### Crystals of two elements: calculated elastic constant C13 and mean nearest-neighbour distance

Listed below are 8 crystals of two elements, each with its elastic constant C13 and mean nearest-neighbour distance as calculated with PBEsol in SIESTA 5.4.2.

```
crystal  structure  C13 (GPa)  mean nearest-neighbour distance (Å)
WSe3        P6/mmm      20.92                                2.468
Y2C           R-3m      22.40                                2.456
Lu2C          R-3m      24.25                                2.383
Mg3As2       P-3m1      31.87                                2.685
CuCl      wurtzite      49.65                                2.299
HfO2      P4_2/nmc      76.86                                2.065
NiS       P4_2/mmc     102.92                                2.179
HfO2      I4_1/amd     145.75                                2.051
```

Broadly, the mean nearest-neighbour distance and the elastic constant C13 move in opposite directions, with some exceptions. For Mg3As2, the mean nearest-neighbour distance of 2.685 Å exceeds the 2.456 Å of Y2C, yet its elastic constant C13 is higher, 31.87 GPa against 22.40 GPa, contrary to the trend.